Below are elastic constant C33, elastic constant C12, elastic constant C11 and Poisson's ratio of 9 crystals of space group R-3m that contain oxygen. All values were calculated with MACE-MPA-0 in MACE 0.3.16.

| crystal | C33 (GPa) | C12 (GPa) | C11 (GPa) | Poisson's ratio |
|---|---|---|---|---|
| HfTaO4 | 339.8 | 198.83 | 388.9 | 0.3575 |
| HfVO4 | 330.5 | 188.52 | 390.6 | 0.3460 |
| HfNbO4 | 324.0 | 185.78 | 404.5 | 0.3451 |
| Zn2AlGa3O8 | 303.7 | 121.07 | 293.1 | 0.3029 |
| Zr2Hf2GeO10 | 280.7 | 157.37 | 354.1 | 0.3304 |
| MgCd4O5 | 210.7 | 92.94 | 188.4 | 0.3294 |
| Sn2SeO3 | 151.8 | 50.72 | 120.1 | 0.2958 |
| MgZr4O8 | 149.2 | 92.93 | 214.8 | 0.3213 |
| Eu2TeO | 94.5 | 53.65 | 75.4 | 0.3272 |

Crystals with a higher Poisson's ratio mostly have a higher elastic constant C12 as well. Eu2TeO does not fit this trend. Its Poisson's ratio is higher than that of Zn2AlGa3O8 (0.3272 against 0.3029), yet its elastic constant C12 is lower (53.65 GPa against 121.07 GPa). The 4 crystals that contain hafnium have a mean Poisson's ratio of 0.3448, the others one of 0.3153.